The minimum direct gaps of crystals with the wurtzite structure

Using PW91 as implemented in GPAW, the minimum direct gaps were computed for 10 crystals with the wurtzite structure. The table summarizes these values. All structures had first been relaxed using PBEsol, and these calculations start from the relaxed geometries. The mean atomic mass is derived from the composition given by the formula, not from any calculation.

```
crystal  mean atomic mass (u)  minimum direct gap (eV)
ZnO                        41                     0.82
MgS                        28                     3.35
AlSb                       74                     1.05
CdS                        72                     1.17
SiC                        20                     3.99
ZnS                        49                     2.26
MgO                        20                     3.54
BeO                        13                     7.66
MgTe                       76                     2.37
MgSe                       52                     2.54
```

Crystals with a larger minimum direct gap tend to have a lower mean atomic mass, although the relation is not strict. The comparison of MgTe with ZnO runs against this pattern. Although MgTe has a larger minimum direct gap (2.37 eV versus 0.82 eV), its mean atomic mass of 76 u is higher than that of ZnO (41 u).

The series MgO 3.54 eV, MgS 3.35 eV, MgSe 2.54 eV, MgTe 2.37 eV differs only in one element, taken from successive rows of the same group, and its minimum direct gap decreases throughout. In this set, BeO stands at the top in minimum direct gap, with 7.66 eV, and ZnO at the bottom, with 0.82 eV.